Computed densities of states near the Fermi level for crystals that contain tin

This table collects PW91 results for the densities of states near the Fermi level of 16 crystals that contain tin. I performed the calculations with GPAW 26.7.0. Before these calculations, I relaxed the crystal structures with a different method, PBE. I list the mean atomic mass for reference. It follows from the chemical formula rather than from the calculations.

| crystal | structure | mean atomic mass (u) | DOS within 0.2 eV of the Fermi level (states/eV per atom) |
|---|---|---|---|
| Sc2Ni2Sn | P4/mbm | 65.20 | 0.70 |
| Mo3GeSnC3 | P3m1 | 64.40 | 0.53 |
| AuSn4 | Ccce | 134.36 | 0.45 |
| CuPdSn8 | C222 | 111.96 | 0.43 |
| Au3Pd3Sn2 | R-3m | 143.45 | 0.41 |
| LiAgSn2 | P-3m1 | 88.06 | 0.39 |
| Cu3Pd3Sn2 | R-3m | 93.41 | 0.35 |
| LaTiRuSnO6 | F-43m | 50.26 | 0.35 |
| Cu5Sn3 | P-6m2 | 84.23 | 0.30 |
| Ag3Sn | Pmmn | 110.58 | 0.28 |
| In2SnTe2S2 | I-4m2 | 95.38 | 0.26 |
| SnP | I4mm | 74.84 | 0.26 |
| GeSn4Pb3 | Pm | 146.13 | 0.21 |
| SiSn | Pmma | 73.40 | 0.15 |
| Si3Ge2Sn | P3m1 | 58.04 | 0.06 |
| Si2Ge2SnC | Imm2 | 55.36 | 0.02 |

I find no clear relation between the mean atomic mass and the density of states near the Fermi level in this set. Of all entries, Sc2Ni2Sn has the highest density of states near the Fermi level (0.70 states/eV per atom) and Si2Ge2SnC the lowest (0.02 states/eV per atom).